Calculated mean nearest-neighbour distance and formation energy of crystals of space group R-3m

The table lists the mean nearest-neighbour distance and formation energy of 11 crystals of space group R-3m, calculated with r2SCAN in VASP.

| crystal | mean nearest-neighbour distance (Å) | formation energy (eV/atom) |
|---|---|---|
| Hf2Ti3CN4 | 2.1797 | -1.7948 |
| RbICl2 | 2.8105 | -1.3040 |
| Zr2AlRh4Pb | 2.6471 | -0.8161 |
| K4CdP2 | 2.9159 | -0.4661 |
| K2Pb3P | 3.3435 | -0.1973 |
| Ge4SnSe3S2 | 2.7752 | -0.1779 |
| Al3Ni2 | 2.4753 | -0.1110 |
| CuBiTe2 | 2.9285 | -0.0643 |
| TaW6Mo | 2.7525 | -0.0600 |
| KTe2Se6 | 2.7049 | -0.0477 |
| SnC | 1.8884 | 0.7818 |

For these crystals, mean nearest-neighbour distance and formation energy vary largely independently of one another. RbICl2 (mean nearest-neighbour distance 2.8105 Å, formation energy -1.3040 eV/atom) and Ge4SnSe3S2 (mean nearest-neighbour distance 2.7752 Å, formation energy -0.1779 eV/atom) are nearly matched in the first property and distinct in the second. The formation energy ranges from -1.7948 eV/atom for Hf2Ti3CN4 to 0.7818 eV/atom for SnC.